**The minimum direct gaps of crystals of space group P2_1/c**

Using PBE+D3(BJ) in CP2K 2026.2, we calculated the minimum direct gaps of 6 crystals of space group P2_1/c, and the results are collected in the table below. The mean atomic mass needs no calculation of this kind, as it follows from the formula alone.

| crystal | mean atomic mass (u) | minimum direct gap (eV) |
|---|---|---|
| P2Se3 | 60 | 0.818 |
| NaBH4O4 | 10 | 5.104 |
| Ca2SiO4 | 25 | 4.798 |
| Ca2GeO4 | 31 | 3.925 |
| Sn5O6 | 63 | 1.657 |
| P2S3 | 32 | 1.445 |

Of all the crystals here, NaBH4O4 has the largest minimum direct gap, at 5.104 eV, and P2Se3 the smallest minimum direct gap, at 0.818 eV. A higher mean atomic mass tends to go with a smaller minimum direct gap in this table. The comparison of Sn5O6 with P2Se3 goes against the trend. With 63 u to 60 u, Sn5O6 has the higher mean atomic mass, but with 1.657 eV to 0.818 eV, its minimum direct gap is the larger of the two.